Here are 9 crystals of the CdI2 type with their formation energy, density, mean nearest-neighbour distance and lattice parameter c. The values were calculated with WC, using SIESTA.

\begin{tabular}{lrrrr}
\hline
crystal & formation energy (eV/atom) & density (g/cm³) & mean nearest-neighbour distance (Å) & c (Å) \\
\hline
LiSi2 & 0.041 & 1.9 & 2.51 & 4.3609 \\
MgSi2 & 0.044 & 2.3 & 2.54 & 4.8930 \\
CaSi2 & -0.446 & 2.5 & 2.60 & 4.8249 \\
SrSi2 & -0.479 & 3.4 & 2.66 & 5.0476 \\
NaGe2 & -0.055 & 3.9 & 2.71 & 5.0249 \\
BaSi2 & -0.495 & 4.3 & 2.72 & 5.2285 \\
SrGe2 & -0.615 & 5.1 & 2.78 & 5.0818 \\
BaPb2 & -0.562 & 8.3 & 3.23 & 5.2402 \\
Fe2Ni & 0.055 & 8.5 & 2.48 & 6.1808 \\
\hline
\end{tabular}

Of the crystals in the table, Fe2Ni has the highest density (8.5 g/cm³) and LiSi2 the lowest density (1.9 g/cm³). On the whole, the density goes up with the lattice parameter c: where the lattice parameter c is larger, the density is mostly higher too. An example that does not fit is MgSi2, whose lattice parameter c of 4.8930 Å is larger than the 4.8249 Å of CaSi2, while its density, at 2.3 g/cm³, is lower than the 2.5 g/cm³ of CaSi2. A similar lattice parameter c does not guarantee a similar density. BaSi2 and BaPb2 sit at 5.2285 Å and 5.2402 Å, yet their density values are 4.3 g/cm³ and 8.3 g/cm³.